# Density of states near the Fermi level and formation energy of crystals that contain carbon: Calculated Values

Calculated with PBEsol in GPAW, the density of states near the Fermi level and formation energy of 19 crystals that contain carbon are collected in the table below. The mean atomic mass comes from the chemical formula, not from the calculations.

```
crystal             DOS within 0.2 eV of the Fermi level (states/eV per atom)  formation energy (eV/atom)  mean atomic mass (u)
Ti3C2F (P-4m2)                                                            0.9                      −0.887                 31.10
Ta3Nb2C5 (Cm)                                                             0.8                      −0.236                 78.87
Ti6AlGaC2 (P4/mmm)                                                        0.6                      −0.659                 40.79
Mo3C2 (P6_3/mmc)                                                          0.6                       0.092                 62.37
ZrWC (P3m1)                                                               0.6                      −0.399                 95.69
VRuCN (P3m1)                                                              0.5                      −0.279                 44.51
Mo3P2C (R32)                                                              0.5                      −0.400                 60.30
TaW3CN3 (P3m1)                                                            0.4                      −0.489                 98.31
Ta2CN (P4/mmm)                                                            0.4                      −0.874                 96.98
Ge3Pb2C3 (P3m1)                                                           0.3                       0.856                 83.54
Zr5VC4 (P-3m1)                                                            0.3                      −0.654                 55.51
ZrTa2C3 (I4/mmm)                                                          0.3                      −0.771                 81.53
TaMoCN (P3m1)                                                             0.3                      −0.545                 75.73
Sb2CS (P6_3/mmc)                                                          0.3                       0.685                 71.90
ZrHf2CN2 (I4mm)                                                           0.2                      −1.654                 81.37
Ge3Sn4C (Amm2)                                                            0.2                       0.371                 88.09
Si3Ge3SnC (Pmm2)                                                          0.2                       0.246                 54.11
Si2GeC (Pmm2)                                                             0.2                       0.376                 35.20
Hf3Ti2C5 (Immm)                                                           0.1                      −0.910                 69.13
```

Ge3Pb2C3 has the highest formation energy, 0.856 eV/atom, while ZrHf2CN2 has the lowest, −1.654 eV/atom. The formation energy and the density of states near the Fermi level vary here without an evident connection. Ti3C2F and Ta2CN have nearly the same formation energy, −0.887 eV/atom and −0.874 eV/atom, but clearly different densities of states near the Fermi level: 0.9 states/eV per atom and 0.4 states/eV per atom. Of the crystals listed, 4 contain germanium. Their mean formation energy is 0.462 eV/atom, while that of the others is −0.532 eV/atom.